Calculated maximum atomic spin moment and density of states near the Fermi level for crystals of space group P4/mmm

Here are calculated values for 9 crystals of space group P4/mmm, covering maximum atomic spin moment and density of states near the Fermi level, obtained with PBEsol using FLEUR MaX-R8.1. The geometries used here come from an earlier relaxation with PBE. The mean atomic mass does not depend on the calculations at all, as it is fixed by the formula.

| crystal | max. spin moment of an atom (μB) | mean atomic mass (u) | DOS within 0.2 eV of the Fermi level (states/eV per atom) |
|---|---|---|---|
| TaCo6W | 0.000 | 89.80 | 0.98 |
| Fe6CoPt | 2.787 | 73.64 | 0.61 |
| CoCu2Ag | 1.662 | 73.47 | 0.83 |
| HfVN2 | 1.120 | 64.36 | 0.74 |
| Fe5Co4Pd | 2.908 | 62.14 | 0.70 |
| Mn2FeSnC | 1.245 | 59.29 | 0.96 |
| Al2CoRh | 0.171 | 53.95 | 0.38 |
| Mn6AlGe | 1.748 | 53.66 | 1.24 |
| NbVN2 | 0.705 | 42.97 | 0.75 |

The maximum atomic spin moment does not follow the density of states near the Fermi level in any clear way in this set. Looking at the maximum atomic spin moment, the extremes are Fe5Co4Pd at 2.908 μB and TaCo6W at 0.000 μB.